We calculate the net spin moments per atom of 7 crystals of space group Pmm2 that contain copper with r2SCAN, using VASP 6.6.1, and collect the results in the table below. The crystal structures stem from an earlier relaxation with PBEsol. We take the mean atomic mass directly from the formula, not from the calculations.

```
crystal        mean atomic mass (u)  net moment per atom (μB)
InCuSn2O6                      51.2                      0.02
Al8Co3Cu3Pt2                   60.8                      0.13
AlCuSn2O6                      42.4                      0.01
CoCu4Ag3                       79.6                      0.23
GaCuSn2O6                      46.7                      0.02
Al8Co3Ni2Cu3                   43.8                      0.11
Al6Co2NiCuAg2                  51.5                      0.13
```

Crystals with a larger net spin moment per atom mostly have a higher mean atomic mass as well. Al8Co3Ni2Cu3 departs from this tendency. Its net spin moment per atom is larger than that of InCuSn2O6 (0.11 μB against 0.02 μB), but its mean atomic mass is lower (43.8 u against 51.2 u). The 3 crystals that contain oxygen have a mean net spin moment per atom of 0.02 μB, and the others have one of 0.15 μB. Among the crystals, CoCu4Ag3 reaches the largest net spin moment per atom with 0.23 μB, while AlCuSn2O6 shows the smallest net spin moment per atom with 0.01 μB.